**Calculated density of states near the Fermi level and work function of films that contain titanium**

The following table gives density of states near the Fermi level and work function for 13 films that contain titanium. These are calculated values, obtained with VASP at the r2SCAN+rVV10 level. The geometries used here are those obtained from an earlier relaxation with PBE.

```
crystal	crystal structure	film	DOS within 0.2 eV of the Fermi level (states/eV per atom)	work function (eV)
TiMo2(010)	Fmmm	6.9 Å	1.278	4.8
TiS(11-20)	WC type	4.9 Å	0.916	3.9
TiW2(100)	Fmmm	4.8 Å	0.907	3.7
TiAs(11-20)	P6_3/mmc	7.3 Å	0.795	4.5
TiNiSi2(100)	Pmn2_1	5.7 Å	0.714	4.5
TiZnNiCu(110)	P4mm	8.6 Å	0.669	4.4
TiAlAs(010)	Fdd2	11.1 Å	0.620	3.9
TiNbC2(10-10)	R-3m	5.4 Å	0.605	4.1
TiTa4WC6(010)	C2/m	4.7 Å	0.596	4.2
TiRu(110)	CsCl type	13.1 Å	0.577	4.6
TiAl4(100)	C2/m	10.8 Å	0.481	4.6
Ti2SiC(100)	Pmn2_1	8.9 Å	0.399	3.9
ZrTi5N6(010)	C2/m	9.2 Å	0.364	3.2
```

No clear trend links work function with density of states near the Fermi level across these crystals. At the top of the range for density of states near the Fermi level is TiMo2(010), with 1.278 states/eV per atom. At the bottom is ZrTi5N6(010), with 0.364 states/eV per atom.